Calculations with LDA in Quantum ESPRESSO gave the band gaps of the 16 crystals of 5 elements listed here. The crystal structures had been relaxed with r2SCAN+D3(BJ) before these calculations. The mean atomic mass followed from the formula and was not part of the calculated results.

```
crystal              band gap (eV)  mean atomic mass (u)
ZrHfTaNbSe8 (P2/m)           0.000                 97.94
Ag2C2SN2O (Pm)               1.845                 39.48
H2C5S2BrN2 (P2_1/c)          1.268                 19.51
ZrTaW2Se5S3 (Pm)             0.000                 94.24
HgH4C3NCl2 (P-1)             2.445                 29.60
PH2C8OF3 (P-1)               1.403                 13.47
PTeH2C8F3 (P-1)              1.053                 20.91
WMoTeSe2S (Pm)               0.677                 99.57
HC5SIO (P2_1/c)              0.945                 26.22
Nb2W2TeSe2S5 (Pm)            0.000                 83.28
PH2SeC8F3 (P-1)              1.322                 17.67
ZrHfTeSeS2 (Cm)              0.000                 90.07
ReMoTeSeS2 (P3m1)            0.000                 92.14
PH2C8SF3 (P-1)               1.387                 14.54
HgH4C3I2N (P-1)              2.030                 46.22
ZrHfTeSeS2 (Pm)              0.000                 90.07
```

The mean band gap was 1.522 eV for the 9 crystals that contain carbon, and 0.097 eV for the rest. Band gap and mean atomic mass tended to move in opposite directions: where the band gap was larger, the mean atomic mass was mostly lower. HgH4C3I2N and H2C5S2BrN2 did not follow this tendency. HgH4C3I2N had the larger band gap of the two (2.030 eV against 1.268 eV), but its mean atomic mass of 46.22 u was higher than the 19.51 u of H2C5S2BrN2.